**Computed ionisation energy, band gap and electron affinity for a set of single layers**

This section reports the ionisation energy, band gap and electron affinity of 13 single layers. The values were calculated with VASP, using r2SCAN+rVV10. The geometries were taken from an earlier relaxation with PBE.

| crystal | ionisation energy (eV) | band gap (eV) | electron affinity (eV) |
|---|---|---|---|
| ZnHgCl4 | 7.81 | 2.9 | 4.94 |
| In2S3 | 7.25 | 1.4 | 5.82 |
| ZrHfSnSe6 | 6.18 | 0.4 | 5.77 |
| MoS2 | 6.14 | 1.8 | 4.38 |
| Sb2S3 | 6.06 | 0.9 | 5.17 |
| HfSe2 | 5.93 | 1.0 | 4.96 |
| Mo3Se2S4 | 5.92 | 1.7 | 4.23 |
| AgPb4ClO4 | 5.91 | 3.2 | 2.74 |
| BiSb3Se6 | 5.79 | 0.8 | 4.99 |
| GeSn3O4 | 5.69 | 3.1 | 2.61 |
| MoSe2 | 5.57 | 1.5 | 4.02 |
| ScSb3Te6 | 5.36 | 0.9 | 4.48 |
| ScSbTe2Se | 5.34 | 0.7 | 4.67 |

The smallest band gap was calculated for ZrHfSnSe6, 0.4 eV, whereas AgPb4ClO4 reaches the largest band gap in the set, 3.2 eV. In general, the band gap is smaller where the electron affinity is larger. A counterexample is In2S3, whose electron affinity (5.82 eV) is larger than that of ScSbTe2Se (4.67 eV) but whose band gap (1.4 eV) is larger than the value for ScSbTe2Se (0.7 eV).